### Calculated minimum direct gaps of crystals of space group Cm

The table lists the minimum direct gaps of 7 crystals of space group Cm, calculated with LDA in SIESTA. The geometries used here come from an earlier relaxation with PBEsol. The mean atomic mass is given for reference. It comes from the formula, not from the calculations. Some of these crystals exist only on paper, and calculations of this kind do not show which ones can be made.

```
crystal	mean atomic mass (u)	minimum direct gap (eV)
ScGa2B3N6	25.07	2.821
Al2In3SbP4	64.41	0.759
AlGaInN3	42.26	1.507
AlGa4InAs6	72.52	0.448
ScAl3Ga2N6	29.12	3.307
ZnCd3Se2S2	78.08	0.932
Si7Ge	33.65	0.851
```

ScAl3Ga2N6 has the largest minimum direct gap in the table, 3.307 eV, and AlGa4InAs6 the smallest, 0.448 eV. Sorting by minimum direct gap shows a tendency: a larger minimum direct gap is usually paired with a lower mean atomic mass. One exception is ZnCd3Se2S2 against Al2In3SbP4: ZnCd3Se2S2 has the larger minimum direct gap (0.932 eV against 0.759 eV), yet its mean atomic mass is higher (78.08 u against 64.41 u).